Comparing volume per atom and formation energy across crystals of space group R3m that contain nitrogen

Here we look at 16 crystals of space group R3m that contain nitrogen. Their volume per atom and formation energy were calculated with PBE, using the unnamed code, and are given in the table. The mean atomic mass column is simply worked out from each formula.

```
crystal     volume per atom (Å³)  formation energy (eV/atom)  mean atomic mass (u)
KAg3H2N2                    15.4                        0.62                    49
AlIn4Sb3N2                  26.3                        0.27                    88
K3AgH2N2                    19.3                        0.16                    32
Ga2PN                       16.2                       -0.17                    46
MgSnN2                      14.5                       -0.20                    43
Al2Ga2As3N                  20.6                       -0.21                    54
MgZnIN                      17.6                       -0.25                    58
AlGa7P6N2                   18.4                       -0.32                    46
MgGeN2                      12.3                       -0.34                    31
Al2In3N5                    13.8                       -0.35                    47
CaZnIN                      19.8                       -0.56                    62
MgSiN2                      11.1                       -0.79                    20
YSc3BN5                     10.9                       -1.05                    30
YSc3InN5                    12.4                       -1.37                    41
ZrHf3CN3                    12.1                       -1.54                    85
Zr2Hf2NbN5                  11.7                       -1.55                    70
```

When we compare the volume per atom with the formation energy, we see that a larger volume per atom usually comes with a higher formation energy. One case that goes against this is CaZnIN compared with MgSnN2. With a volume per atom of 19.8 Å³ against 14.5 Å³, CaZnIN has the larger volume per atom, but its formation energy of -0.56 eV/atom is lower than the -0.20 eV/atom of MgSnN2.

The formation energy rises steadily along MgSiN2 -0.79 eV/atom, MgGeN2 -0.34 eV/atom, MgSnN2 -0.20 eV/atom, where one element moves down its group of the periodic table. The highest formation energy we found belongs to KAg3H2N2, at 0.62 eV/atom. The lowest belongs to Zr2Hf2NbN5, at -1.55 eV/atom. MgGeN2 (12.3 Å³) and ZrHf3CN3 (12.1 Å³) hardly differ in volume per atom. Their formation energies, however, are -0.34 eV/atom and -1.54 eV/atom. One limitation is that calculations like this say nothing about whether each crystal can be made. Some are so far only on paper.